We computed mean nearest-neighbour distance, Young's modulus and longitudinal speed of sound with PET-MAD-S 1.6+D3(BJ) in UPET for 7 crystals of three elements, and the table gives the results.

\begin{tabular}{lrrr}
\hline
crystal & mean nearest-neighbour distance (Å) & Young's modulus (GPa) & longitudinal speed of sound (km/s) \\
\hline
YSc2F9 (P-3m1) & 2.02 & 97.13 & 7.103 \\
Li6SbAs (P4/mmm) & 2.68 & 76.84 & 5.045 \\
Cd2TeSe (P-4m2) & 2.70 & 36.69 & 3.293 \\
BaSrBi (Imm2) & 3.49 & 44.72 & 2.926 \\
Ga3InSb4 (P-43m) & 2.67 & 65.76 & 3.826 \\
Na4SeS (Pmmn) & 2.81 & 44.33 & 4.676 \\
LuSc3N4 (P-43m) & 2.11 & 118.43 & 6.149 \\
\hline
\end{tabular}

The Young's modulus runs from 36.69 GPa for Cd2TeSe up to 118.43 GPa for LuSc3N4. There is a clear tendency in the table for a higher longitudinal speed of sound to come with a higher Young's modulus. Look at YSc2F9 and LuSc3N4 to see that the rule is not strict: YSc2F9 has a higher longitudinal speed of sound (7.103 km/s against 6.149 km/s), but a lower Young's modulus (97.13 GPa against 118.43 GPa).